Calculated elastic constant C11 and elastic constant C12 for crystals of two elements

For 11 crystals of two elements, the elastic constant C11 and elastic constant C12 were computed at the MACE-MPA-0 level with MACE. The table gives the results.

```json
[
  {"crystal": "LiMg (CsCl type)", "C11 (GPa)": 32.36, "C12 (GPa)": 20.1},
  {"crystal": "NiSi (P2_13)", "C11 (GPa)": 271.41, "C12 (GPa)": 146.9},
  {"crystal": "Co3Te4 (Fd-3m)", "C11 (GPa)": 160.86, "C12 (GPa)": 55.2},
  {"crystal": "Al2Ir (I4_1/amd)", "C11 (GPa)": 278.98, "C12 (GPa)": 88.2},
  {"crystal": "ScFe5 (P6/mmm)", "C11 (GPa)": 220.10, "C12 (GPa)": 67.7},
  {"crystal": "GePb4 (R-3m)", "C11 (GPa)": 37.34, "C12 (GPa)": 25.1},
  {"crystal": "V7Cu (I4/mmm)", "C11 (GPa)": 226.60, "C12 (GPa)": 126.1},
  {"crystal": "ScNi3 (Cu3Au type)", "C11 (GPa)": 226.44, "C12 (GPa)": 114.5},
  {"crystal": "NbNi3 (Cu3Au type)", "C11 (GPa)": 293.92, "C12 (GPa)": 151.8},
  {"crystal": "V7Ru (I4/mmm)", "C11 (GPa)": 300.90, "C12 (GPa)": 198.2},
  {"crystal": "TaC (WC type)", "C11 (GPa)": 473.54, "C12 (GPa)": 223.6}
]
```

As the elastic constant C11 grows, the elastic constant C12 tends to grow with it, though not in every case. An exception appears between Al2Ir (elastic constant C11 278.98 GPa, elastic constant C12 88.2 GPa) and V7Cu (elastic constant C11 226.60 GPa, elastic constant C12 126.1 GPa). The elastic constant C11 is higher for Al2Ir, but its elastic constant C12 is lower. No crystal in the table exceeds the elastic constant C11 of TaC, and none falls below that of LiMg.